For 9 crystals of four elements we list here the maximum atomic spin moments, which were obtained from calculations with r2SCAN, carried out in VASP 6.6.1. The geometries on which these values rest were obtained earlier by relaxation with PBEsol. The mean atomic mass is listed alongside the calculated values, although it follows simply from the composition given by the formula.

```
crystal              mean atomic mass (u)  max. spin moment of an atom (μB)
CaCoNiBi2 (I-4m2)                     115                             1.487
CrFePdPt (Pmm2)                       102                             3.212
Pr3BePSe4 (P-43m)                      87                             1.924
CoNiCu3Pt (P4mm)                       84                             1.943
Mn6PtRuN2 (P4/mmm)                     65                             3.404
SrRu2PbO6 (I-42m)                      59                             1.388
Sr2RuBiO6 (Fm-3m)                      58                             2.175
AlRuSb2O6 (C2/m)                       47                             0.762
Ca2CoCl2O2 (I4/mmm)                    35                             2.345
```

Among these crystals the maximum atomic spin moment is largest for Mn6PtRuN2, at 3.404 μB, and smallest for AlRuSb2O6, at 0.762 μB. In this table the mean atomic mass does not follow the maximum atomic spin moment in any evident manner. A mean maximum atomic spin moment of 2.853 μB is found for the 3 crystals that contain platinum, and of 1.680 μB for the rest.